### Results for crystals of space group P1 that contain nitrogen: lattice parameter b, Young's modulus and bulk modulus

We calculated the lattice parameter b, Young's modulus and bulk modulus of 6 crystals of space group P1 that contain nitrogen with SevenNet-l3i5, running SevenNet, and the values are set out in the table below.

| crystal | b (Å) | Young's modulus (GPa) | bulk modulus (GPa) |
|---|---|---|---|
| HfSiGe2N4O2 | 5.7030 | 107.58 | 79 |
| SiGe3N4O2 | 5.4590 | 152.47 | 92 |
| Mg4Hf2SiGeN8 | 5.7031 | 158.02 | 141 |
| HfSi4PbN8 | 5.8555 | 211.31 | 151 |
| Si4GeSnN8 | 5.8585 | 266.35 | 214 |
| Y2Sc6AlGaN10 | 6.4223 | 267.88 | 181 |

Of all the crystals listed, Y2Sc6AlGaN10 had the largest lattice parameter b and SiGe3N4O2 the smallest. Where the Young's modulus was higher, the lattice parameter b was mostly larger too. An exception was found in SiGe3N4O2 and HfSiGe2N4O2. Although the Young's modulus was higher for SiGe3N4O2 (152.47 GPa) than for HfSiGe2N4O2 (107.58 GPa), the lattice parameter b of SiGe3N4O2 was smaller: 5.4590 Å against 5.7030 Å.